# Films with (100) faces compared by minimum direct gap, ionisation energy, surface energy and electron affinity

The minimum direct gap, ionisation energy, surface energy and electron affinity of 9 films with (100) faces were calculated with PBEsol, using Quantum ESPRESSO 7.5, and are collected in the table.

| crystal | crystal structure | film | minimum direct gap (eV) | ionisation energy (eV) | surface energy (J/m²) | electron affinity (eV) |
|---|---|---|---|---|---|---|
| CsPbBr3(100) | I4/mcm | 12.2 Å | 2.2 | 5.837 | 0.136 | 3.640 |
| Cd2Hg3Te3Se2(100) | Imm2 | 4.5 Å | 1.3 | 5.137 | 0.180 | 3.794 |
| Zn5TeSeS3(100) | Imm2 | 3.9 Å | 1.8 | 5.087 | 0.350 | 3.304 |
| CuAgAs2S2(100) | Pmn2_1 | 5.7 Å | 1.1 | 5.008 | 0.365 | 3.999 |
| Pb2TeSe(100) | C2/m | 7.2 Å | 0.3 | 4.147 | 0.445 | 3.890 |
| BaLiTeF(100) | P4/nmm | 6.7 Å | 1.6 | 3.893 | 0.622 | 2.250 |
| NaMgF3(100) | Pnma | 8.2 Å | 5.9 | 8.073 | 0.687 | 2.207 |
| AlGa4As5(100) | I-4 | 13.5 Å | 0.9 | 4.919 | 1.005 | 4.110 |
| AlGa2N3(100) | Cmc2_1 | 9.5 Å | 2.3 | 6.010 | 1.901 | 3.720 |

The surface energy ranges from 0.136 J/m² for CsPbBr3(100) to 1.901 J/m² for AlGa2N3(100). No clear link between the minimum direct gap and the surface energy can be seen here.